## Crystals that contain hafnium, formation energy and mean nearest-neighbour distance

11 crystals that contain hafnium, formation energy and mean nearest-neighbour distance. All values calculated with PBEsol in VASP 6.6.1.

```
crystal      structure  formation energy (eV/atom)  mean nearest-neighbour distance (Å)
Hf2SnO6           Immm                      −2.908                               2.1722
Hf5TiN6           P2/m                      −1.966                               2.2121
Hf2TiCN2          I4mm                      −1.646                               2.1673
ZrHfS4          P2_1/m                      −1.582                               2.5427
Zr4Hf2P5C         P3m1                      −1.290                               2.5340
Hf3TiC4           Pmmm                      −0.966                               2.2485
Hf2Ru3MoSi3       Amm2                      −0.790                               2.5097
HfSn3Se4S4        R-3m                      −0.601                               2.6110
Hf3TiSi2Ge2       Fmmm                      −0.522                               2.6915
HfAl           WC type                      −0.204                               2.9785
HfW3C2        P6_3/mmc                       0.102                               2.2738
```

As a tendency, mean nearest-neighbour distance is larger in crystals whose formation energy is higher. The tendency does not hold for HfW3C2 and ZrHfS4. Although the formation energy of HfW3C2 (0.102 eV/atom) is higher than that of ZrHfS4 (−1.582 eV/atom), its mean nearest-neighbour distance (2.2738 Å) is smaller than that of ZrHfS4 (2.5427 Å). The mean nearest-neighbour distance of HfAl, 2.9785 Å, is the largest in the table. That of Hf2TiCN2, 2.1673 Å, is the smallest.

These calculations do not show whether all of these crystals can be made. Some exist only on paper.